Crystals of space group Pm that contain nitrogen: calculated Poisson's ratio, longitudinal speed of sound, shear modulus and density

Listed below are the calculated Poisson's ratio, longitudinal speed of sound, shear modulus and density of 14 crystals of space group Pm that contain nitrogen. All values come from SevenNet-l3i5 calculations carried out in SevenNet.

```
crystal,Poisson's ratio,longitudinal speed of sound (km/s),shear modulus (GPa),density (g/cm³)
AlIn3N4,0.31,6.05,60.54,6.1
Al2Ga2PN3,0.30,6.91,58.16,4.2
GaInAsN,0.35,4.07,22.67,5.9
Ta2W3C2N3,0.33,5.90,134.12,15.2
AlGa3PN3,0.30,6.36,56.56,4.8
Sc3AlN4,0.32,7.91,58.12,3.5
HfTiRu2N2,0.38,5.58,63.22,10.2
Zn6WMoN8,0.36,5.25,39.42,6.5
V2W3C2N3,0.31,6.87,155.26,12.1
HfTiCr2N2,0.35,5.44,57.32,8.6
Hf4W2C3N3,0.39,5.07,65.16,13.9
HfSi5N8,0.36,8.01,61.03,4.4
Al4PN3,0.31,9.01,68.03,3.0
Al3GaPN3,0.30,7.90,64.85,3.6
```

On the whole, a higher density goes together with a lower longitudinal speed of sound in this table. The tendency does not hold for every pair. For Ta2W3C2N3, the density is higher than for GaInAsN (15.2 g/cm³ and 5.9 g/cm³), but the longitudinal speed of sound is higher (5.90 km/s and 4.07 km/s). The tendency is also not followed by V2W3C2N3 relative to Zn6WMoN8. At 12.1 g/cm³, the density of V2W3C2N3 is higher than that of Zn6WMoN8 (6.5 g/cm³), whereas the longitudinal speed of sound of V2W3C2N3, at 6.87 km/s, is higher than that of Zn6WMoN8, at 5.25 km/s. The 6 crystals that contain aluminium have a mean longitudinal speed of sound of 7.36 km/s, while the others have a mean of 5.77 km/s. The longitudinal speed of sound ranges from 4.07 km/s for GaInAsN to 9.01 km/s for Al4PN3.